Using GPAW 26.7.0 and LDA, we determined the maximum gap near the Fermi level and maximum atomic spin moment of 10 point defects in crystals that contain germanium. The table summarizes these results. Prior to these calculations, the structures were relaxed with PBEsol.

| crystal | crystal structure | defect | max. gap near the Fermi level (eV) | max. spin moment of an atom (μB) |
|---|---|---|---|---|
| Si3Ge2SnN8 | C2 | In-doped, cell of 28 atoms | 1.934 | 0.085 |
| Ti3GeO8 | C222 | 12.5% N | 1.430 | 0.231 |
| SiGe5N8 | Pm | Ge vacancy (site 2 of 5), cell of 27 atoms | 1.826 | 0.371 |
| Ge2SiN4 | Cc | N interstitial, cell of 29 atoms | 1.029 | 0.170 |
| YNbGe2O8 | I-4 | In-doped, cell of 24 atoms | 2.867 | 0.081 |
| Si5GeN8 | Pm | 6.25% C | 3.033 | 0.217 |
| GeO2 | P3_221 | 16.7% Bi | 2.249 | 0.185 |
| TiGeO3 | – | Al-doped, sheet, cell of 30 atoms | 1.751 | 0.121 |
| Si3GeO8 | P-4 | N-doped, cell of 24 atoms | 3.788 | 0.291 |
| GeSn3O8 | Pmmm | Sn vacancy (site 3 of 3), cell of 23 atoms | 0.754 | 0.315 |

Of the crystals listed, N-doped Si3GeO8 had the largest maximum gap near the Fermi level (3.788 eV) and the Sn vacancy in GeSn3O8 the smallest (0.754 eV). The values gave no indication of a clear link between the maximum gap near the Fermi level and the maximum atomic spin moment.